We calculated formation energy and lattice parameter a for 8 crystals of space group P-4m2 that contain selenium with PET-MAD-S 1.6, using UPET 0.3.1, and put the results in the table below. The mean atomic mass follows directly from the chemical formula, so no calculation was needed for it.

```
crystal	mean atomic mass (u)	formation energy (eV/atom)	a (Å)
CdSnSe2	97.27	-0.394	4.5180
ZnSnSe2	85.51	-0.396	4.1660
HgCdSe2	117.74	-0.510	4.3694
InCuSe2	84.08	-0.555	4.1300
CdPbSe2	119.39	-0.560	4.5298
Cd4Te3Se	113.93	-0.619	4.5594
Zn4Te3Se	90.41	-0.650	4.2427
Cd2TeSe	107.85	-0.660	4.4796
```

In most cases, a crystal with a larger lattice parameter a also has a higher mean atomic mass. CdSnSe2 and HgCdSe2 don't follow the trend. The lattice parameter a of CdSnSe2 is 4.5180 Å, that of HgCdSe2 4.3694 Å, yet CdSnSe2 has the lower mean atomic mass: 97.27 u against 117.74 u. CdSnSe2 and CdPbSe2 have nearly the same lattice parameter a, 4.5180 Å and 4.5298 Å, but their mean atomic mass differs clearly: 97.27 u against 119.39 u.